For this part of the report, 10 point defects in crystals that contain ruthenium were calculated with r2SCAN in VASP, and their density of states near the Fermi level and change in volume per atom are given in the table.

```
crystal    crystal structure                      defect  DOS within 0.4 eV of the Fermi level (states/eV per atom)  change in volume (%)
Ru6WMo                 P-6m2                    16.7% Ag                                                        0.7                  2.21
ZrRuP                  P-62m                    16.7% As                                                        0.5                  1.27
IrRu                    R-3m  In-doped, cell of 32 atoms                                                        0.9                  1.22
Cu2Ru3Mo               P-6m2                    8.33% Au                                                        0.9                  1.09
TiRu               CsCl type  Sc-doped, cell of 32 atoms                                                        0.2                  0.79
RuSi               CsCl type  Ga-doped, cell of 32 atoms                                                        0.1                  0.35
NbRu3             Cu3Au type  Ta-doped, cell of 32 atoms                                                        1.1                  0.03
Al3CoNiRu               P3m1  Si-doped, cell of 36 atoms                                                        0.5                 -0.43
LaRu3B2               P6/mmm                     16.7% Y                                                        0.7                 -0.55
YRu3B2                P6/mmm                     16.7% C                                                        0.6                 -0.56
```

At the top end, the density of states near the Fermi level of Ta-doped NbRu3 was 1.1 states/eV per atom. At the bottom end was Ga-doped RuSi, with a density of states near the Fermi level of 0.1 states/eV per atom. Sorting the crystals by change in volume per atom did not bring them into any recognisable order of density of states near the Fermi level.